Calculations with PET-MAD-S 1.6 in UPET 0.3.1 gave the density and mean nearest-neighbour distance shown below for 10 crystals that contain platinum. The mean atomic mass is not a calculated result. It follows from the chemical formula. Calculations of this kind say nothing about whether each crystal can be made, and some of these crystals exist only on paper.

| crystal | structure | mean atomic mass (u) | density (g/cm³) | mean nearest-neighbour distance (Å) |
|---|---|---|---|---|
| Co2PdPtO4 | P2/m | 60.42 | 9.8 | 1.9183 |
| Na2PtC2 | P-3m1 | 53.02 | 4.9 | 1.9552 |
| CuPtAsS2 | Cmc2_1 | 79.53 | 7.5 | 2.2974 |
| Al3Pt2 | P-3m1 | 94.22 | 9.8 | 2.5089 |
| Hf2NiPtGe2 | P-4m2 | 126.00 | 11.7 | 2.5593 |
| Al4CuPt | I422 | 61.09 | 6.6 | 2.5688 |
| K2PtBr4 | P4/mmm | 84.70 | 4.2 | 2.7245 |
| Pt3Rh | Cu3Au type | 172.04 | 19.1 | 2.7664 |
| AgAuPt2 | P2/m | 173.75 | 17.8 | 2.7900 |
| PtPb2 | fluorite | 203.16 | 13.1 | 2.9307 |

As a rule, the mean atomic mass is higher for the crystals whose mean nearest-neighbour distance is larger. Al4CuPt departs from the tendency relative to Al3Pt2: a larger mean nearest-neighbour distance (2.5688 Å against 2.5089 Å) with a lower mean atomic mass (61.09 u against 94.22 u). Likewise, K2PtBr4 and Hf2NiPtGe2 do not follow the tendency: although the mean nearest-neighbour distance of K2PtBr4 (2.7245 Å) is larger than that of Hf2NiPtGe2 (2.5593 Å), the mean atomic mass of K2PtBr4 (84.70 u) is lower than that of Hf2NiPtGe2 (126.00 u). The mean nearest-neighbour distance ranges from 1.9183 Å for Co2PdPtO4 to 2.9307 Å for PtPb2. With a mean nearest-neighbour distance of 2.5593 Å for Hf2NiPtGe2 and 2.5688 Å for Al4CuPt, the two are almost equal in mean nearest-neighbour distance. Their mean atomic mass, at 126.00 u and 61.09 u, is not.